**Calculated density of states near the Fermi level, net spin moment per atom and degree of spin polarisation near the Fermi level of crystals that contain nickel**

In the table, 10 crystals that contain nickel are given with their density of states near the Fermi level, net spin moment per atom and degree of spin polarisation near the Fermi level, which were obtained from r2SCAN-L calculations in VASP 6.6.1. The crystal structures had been relaxed with PBEsol before these calculations. No calculation is needed for the mean atomic mass, which is given by the formula.

```
crystal,structure,mean atomic mass (u),DOS within 0.2 eV of the Fermi level (states/eV per atom),net moment per atom (μB),degree of spin polarisation (%)
FeCo2Ni,P4/mmm,58.1,0.8,1.634,63
Co3Ni2,P-3m1,58.8,1.0,1.246,72
MnNiSn,P6_3/mmc,77.4,0.6,1.161,38
MnGaNi,P6_3/mmc,61.1,0.6,1.097,35
MnGaNi2,I4/mmm,60.5,0.4,1.043,11
CoNi2,P-3m1,58.8,1.1,1.009,74
MnNiGe,P6_3/mmc,62.1,0.6,0.981,19
MnNiSi,P6_3/mmc,47.2,0.5,0.859,5
CoNi4,C2/m,58.7,1.2,0.854,75
CoNi5,C2/m,58.7,1.1,0.826,74
```

The density of states near the Fermi level of CoNi4, 1.2 states/eV per atom, is the highest value in the table. At the other end, 0.4 states/eV per atom is obtained for MnGaNi2. Crystals with a higher degree of spin polarisation near the Fermi level tend to have a higher density of states near the Fermi level as well.

MnGaNi2 and MnNiSi go against this. Although the degree of spin polarisation near the Fermi level of MnGaNi2 (11 %) is higher than that of MnNiSi (5 %), a lower density of states near the Fermi level is obtained for MnGaNi2: 0.4 states/eV per atom against 0.5 states/eV per atom. A mean density of states near the Fermi level of 0.5 states/eV per atom is found for the 5 crystals that contain manganese, compared with 1.0 states/eV per atom for the rest.